# Films that contain phosphorus: ionisation energy, electron affinity and band gap

We calculated the ionisation energy, electron affinity and band gap of 12 films that contain phosphorus with MS2, using VASP, and collect the values below. Structures used here come from earlier relaxations with PBEsol.

| crystal | crystal structure | film | ionisation energy (eV) | electron affinity (eV) | band gap (eV) |
|---|---|---|---|---|---|
| B4PN3(010) | Cm | 6.8 Å | 5.8 | 3.284 | 2.473 |
| AlGa4AsP4(100) | Imm2 | 3.9 Å | 5.7 | 3.660 | 1.990 |
| AlGaPN(11-20) | P3m1 | 6.9 Å | 5.4 | 3.541 | 1.878 |
| Al2GaP2N(11-20) | P3m1 | 7.3 Å | 5.9 | 4.102 | 1.753 |
| AlGaInP3(11-20) | P3m1 | 7.9 Å | 5.7 | 4.112 | 1.585 |
| Al5As4P(100) | I-4m2 | 8.0 Å | 5.7 | 4.279 | 1.442 |
| Ge15P2N18(0001) | – | 8 Å, P at the surface | 5.9 | 4.643 | 1.295 |
| Al2GaIn3As3P3(010) | Cm | 18.4 Å | 5.4 | 4.106 | 1.291 |
| Al6SbAs3P2(010) | Cm | 18.1 Å | 5.4 | 4.402 | 0.961 |
| ZnSnP2(110) | I-42d | 7.9 Å | 5.3 | 4.511 | 0.823 |
| AlIn4AsP4(11-20) | R3m | 6.2 Å | 5.4 | 4.706 | 0.722 |
| In3SbAsP(11-20) | P3m1 | 6.5 Å | 5.0 | 4.596 | 0.418 |

The band gap and the electron affinity tend to move in opposite directions. Where the band gap is larger, the electron affinity is mostly smaller. An exception appears between Al5As4P(100) (band gap 1.442 eV, electron affinity 4.279 eV) and Al2GaIn3As3P3(010) (band gap 1.291 eV, electron affinity 4.106 eV). The band gap is larger for Al5As4P(100), but its electron affinity is larger. Ge15P2N18(0001) and Al6SbAs3P2(010) do not follow the tendency either. Ge15P2N18(0001) reaches the larger band gap of the two (1.295 eV against 0.961 eV), yet its electron affinity (4.643 eV) is larger than that of Al6SbAs3P2(010) (4.402 eV). Among the 5 crystals that contain gallium, the electron affinity averages 3.904 eV. Outside this group the average is 4.346 eV.